Table of density of states near the Fermi level, mean nearest-neighbour distance and work function for films that contain niobium

The 13 films that contain niobium in the table are listed with their density of states near the Fermi level, mean nearest-neighbour distance and work function. These were obtained from calculations with PBE in CP2K.

```
crystal,crystal structure,film,DOS within 0.2 eV of the Fermi level (states/eV per atom),mean nearest-neighbour distance (Å),work function (eV)
Nb2NiW3(100),–,"10 Å, Ni at the surface",1.051,2.637,3.825
TaNb2Mo(010),–,"9 Å, Ta at the surface",1.030,2.778,4.902
TaNbAsP(010),Imm2,5.1 Å,0.956,2.523,4.530
NbGe2(001),I4/mmm,4.2 Å,0.685,2.645,4.543
NbSi2(0001),P6_422,13.2 Å,0.684,2.586,4.233
Nb2N(11-20),P-31m,10.5 Å,0.640,2.129,3.485
ZrTiNb2N4(010),C2/m,7.8 Å,0.559,2.078,3.306
Nb3W3S2O10(010),–,"11 Å, S at the surface",0.494,2.022,4.225
TaNb2CN2(001),Immm,14.0 Å,0.484,2.154,3.298
TaNbC2(110),P4/mmm,8.9 Å,0.417,2.138,3.623
Ti2NbN3(010),Immm,6.5 Å,0.410,2.076,2.940
Nb2Ge3O10(001),–,"7 Å, Nb at the surface",0.353,1.903,3.051
HfNbC2(001),–,"9 Å, Hf at the surface",0.269,2.217,3.515
```

Crystals with a larger mean nearest-neighbour distance mostly have a larger work function as well. An exception: TaNb2CN2(001), with a larger mean nearest-neighbour distance than Nb3W3S2O10(010) (2.154 Å against 2.022 Å), has a work function of 3.298 eV, which is smaller than the 4.225 eV of Nb3W3S2O10(010). Highest value of work function: TaNb2Mo(010), 4.902 eV. Lowest value: Ti2NbN3(010), 2.940 eV.